Formation energies of crystals that contain hafnium

Values of formation energies for 14 crystals that contain hafnium are given below. They were calculated with SevenNet at the SevenNet-l3i5 level. The mean atomic mass is not a calculated result. It follows from the formula.

```
crystal              formation energy (eV/atom)  mean atomic mass (u)
HfTi3S7O (Amm2)                           -1.43                    47
HfTiO4 (Pmn2_1)                           -3.25                    48
HfTiO4 (P2_1/m)                           -3.23                    48
Hf2SiGeO8 (I-4m2)                         -2.89                    49
Hf2SiSnO8 (Pmm2)                          -2.65                    53
ZrHf2O6 (Immm)                            -3.40                    60
Ba2CaHf3O9 (Amm2)                         -3.34                    66
Zr2HfN3 (C2/m)                            -1.75                    67
HfCo2MoSi2 (Pmn2_1)                       -0.74                    75
Zr2HfRuN2 (Amm2)                          -0.90                    82
Hf2NiPtSi4 (Pm)                           -0.56                    90
HfTaNiSi2 (I-4m2)                         -0.48                    95
HfNiIrSi2 (Cccm)                          -0.83                    97
HfRu2W (Pmmm)                             -0.26                   141
```

The mean atomic mass and the formation energy tend to increase together in this table. Ba2CaHf3O9 and HfTi3S7O go against this tendency. Ba2CaHf3O9 has the higher mean atomic mass of the two (66 u against 47 u). Yet its formation energy is lower: -3.34 eV/atom against -1.43 eV/atom.

Of the crystals listed, 7 contain oxygen. Their mean formation energy is -2.88 eV/atom, against -0.79 eV/atom for the others. Of all crystals listed, HfRu2W has the highest formation energy (-0.26 eV/atom) and ZrHf2O6 the lowest (-3.40 eV/atom). Ba2CaHf3O9 and Zr2HfN3 have nearly the same mean atomic mass, 66 u and 67 u. Their formation energies differ clearly: -3.34 eV/atom against -1.75 eV/atom.